# Crystals of space group I4_1/a that contain oxygen compared by lattice parameter a and density

The table lists 10 crystals of space group I4_1/a that contain oxygen with their lattice parameter a and density. All values come from PET-OMAD-S+D3(BJ) calculations run in UPET.

\begin{tabular}{lrr}
\hline
crystal & a (Å) & density (g/cm³) \\
\hline
HfSiO4 & 4.695 & 7.9 \\
CaWO4 & 5.183 & 6.4 \\
SnSiO4 & 4.667 & 6.1 \\
CaSeO4 & 5.010 & 4.2 \\
LaNbO4 & 5.405 & 5.9 \\
ZrSiO4 & 4.716 & 5.3 \\
ZrGeO4 & 4.847 & 6.2 \\
HfGeO4 & 4.826 & 8.6 \\
CaMoO4 & 5.162 & 4.5 \\
AgO & 6.677 & 8.1 \\
\hline
\end{tabular}

Sorting by lattice parameter a does not sort the density. The two look unrelated in this set of crystals. Compare CaWO4 and CaMoO4. Their lattice parameter a is nearly the same, 5.183 Å and 5.162 Å. Their density is clearly different, 6.4 g/cm³ and 4.5 g/cm³. 3 of the crystals contain silicon. Their average lattice parameter a comes to 4.693 Å. The other crystals average 5.301 Å.